Computed data for films with (101) faces: work function and density of states near the Fermi level

For 6 films with (101) faces, the table gives the work function and density of states near the Fermi level as calculated with vdW-DF-cx in VASP 6.6.1. Before the calculations, each structure was relaxed with PBEsol.

```
crystal         crystal structure                     film  work function (eV)  DOS within 0.2 eV of the Fermi level (states/eV per atom)
NiRuSi3Ge(101)                  –  13 Å, Ge at the surface                4.60                                                       0.30
NiRuSi4(101)                    –  13 Å, Si at the surface                5.11                                                       0.33
AlNiRuSi3(101)                  –  13 Å, Al at the surface                4.41                                                       0.43
CuO(101)                 P4_2/mmc                   12.6 Å                5.54                                                       0.60
Ni2B(101)                  I4/mcm                    6.4 Å                5.04                                                       0.65
CaCo2As2(101)              I4/mmm                   11.0 Å                4.65                                                       0.70
```

Across the table, the work function gives no clear indication of the density of states near the Fermi level. The density of states near the Fermi level is highest for CaCo2As2(101) (0.70 states/eV per atom) and lowest for NiRuSi3Ge(101) (0.30 states/eV per atom).